Calculated formation energy and effective electron mass for crystals that contain germanium

For 9 crystals that contain germanium, the table gives the formation energy and effective electron mass as calculated with revTPSS in VASP 6.6.1.

\begin{tabular}{lrrr}
\hline
crystal & structure & formation energy (eV/atom) & electron mass (mₑ) \\
\hline
Ge3N4 & Fd-3m & -0.005 & 0.17 \\
Nb4Co4SiGe3 & P-43m & -0.572 & 0.25 \\
Mg4Si2GeSnN8 & P1 & -0.866 & 0.27 \\
GeO2 & P6\_222 & -1.591 & 0.39 \\
Ge2SnO6 & C2/c & -1.630 & 0.32 \\
TiGe4SnO12 & C2 & -1.869 & 0.49 \\
TiGe2O6 & C2/c & -2.104 & 1.68 \\
HfGeO4 & P-42\_1m & -2.523 & 0.38 \\
Zr2SiGeO8 & Imm2 & -2.667 & 0.44 \\
\hline
\end{tabular}

For the formation energy, the extremes are Ge3N4 at −0.005 eV/atom and Zr2SiGeO8 at −2.667 eV/atom. A higher formation energy mostly goes with a smaller effective electron mass in this table. Compare TiGe4SnO12 with HfGeO4. The formation energy of TiGe4SnO12 is higher (−1.869 eV/atom against −2.523 eV/atom), while its effective electron mass is larger (0.49 mₑ against 0.38 mₑ). Grouping the crystals helps here: the 6 that contain oxygen have a mean formation energy of −2.064 eV/atom, the rest a mean of −0.481 eV/atom.

Not all of these crystals are necessarily possible to make, and some exist only on paper. Calculations like these cannot settle that question.